# Crystals that contain bromine, calculated band gap and formation energy

The table below lists the band gap and formation energy of 15 crystals that contain bromine, calculated with PBEsol in VASP 6.6.1. Unlike the other columns, the mean atomic mass is simply worked out from the formula.

<table>
<tr><th>crystal</th><th>structure</th><th>band gap (eV)</th><th>formation energy (eV/atom)</th><th>mean atomic mass (u)</th></tr>
<tr><td>Li4BrCl3</td><td>P4/mmm</td><td>3.27</td><td>-1.5482</td><td>26.8</td></tr>
<tr><td>K2BrCl</td><td>Cm</td><td>4.54</td><td>-1.9132</td><td>48.4</td></tr>
<tr><td>Sr2CuBrO2</td><td>R-3m</td><td>2.37</td><td>-2.1539</td><td>58.4</td></tr>
<tr><td>CaMnAsBr</td><td>Pmm2</td><td>0.00</td><td>-0.6484</td><td>62.5</td></tr>
<tr><td>K4I2BrCl</td><td>I4/mmm</td><td>3.54</td><td>-1.6882</td><td>65.7</td></tr>
<tr><td>Rb3CrBr6</td><td>I4/mmm</td><td>1.31</td><td>-1.4105</td><td>78.8</td></tr>
<tr><td>FeNiSbBr</td><td>P3m1</td><td>0.00</td><td>0.1190</td><td>79.1</td></tr>
<tr><td>Cu3IBr2</td><td>I4/mmm</td><td>0.00</td><td>-0.1498</td><td>79.6</td></tr>
<tr><td>Ni2SbBr</td><td>P-4m2</td><td>0.00</td><td>0.0582</td><td>79.8</td></tr>
<tr><td>Cs2TeBr3Cl3</td><td>R3m</td><td>2.23</td><td>-1.3184</td><td>82.2</td></tr>
<tr><td>Cu4I3Br</td><td>P-43m</td><td>0.93</td><td>-0.2939</td><td>89.3</td></tr>
<tr><td>Cs2GeSnBr6</td><td>P4/mmm</td><td>0.00</td><td>-1.2993</td><td>93.7</td></tr>
<tr><td>PdPtBr4</td><td>Pc</td><td>0.99</td><td>-0.4076</td><td>103.5</td></tr>
<tr><td>Cs3HoBr6</td><td>Fm-3m</td><td>0.79</td><td>-1.9394</td><td>104.3</td></tr>
<tr><td>Tl2PBr</td><td>P4/mmm</td><td>0.00</td><td>-0.0441</td><td>129.9</td></tr>
</table>

The highest formation energy belongs to FeNiSbBr, at 0.1190 eV/atom. The lowest belongs to Sr2CuBrO2, at -2.1539 eV/atom. In most cases, the crystal with the larger band gap has the lower formation energy. Against the tendency, the formation energy of Cs2TeBr3Cl3 is higher than that of Cs3HoBr6 (-1.3184 eV/atom against -1.9394 eV/atom), even though Cs2TeBr3Cl3 has the larger band gap (2.23 eV against 0.79 eV). Averaged over the 4 crystals that contain chlorine, the formation energy is -1.6170 eV/atom. For the rest it is -0.7427 eV/atom. Keep in mind that a calculation like this cannot tell whether each of these crystals can be made, and some are known only on paper.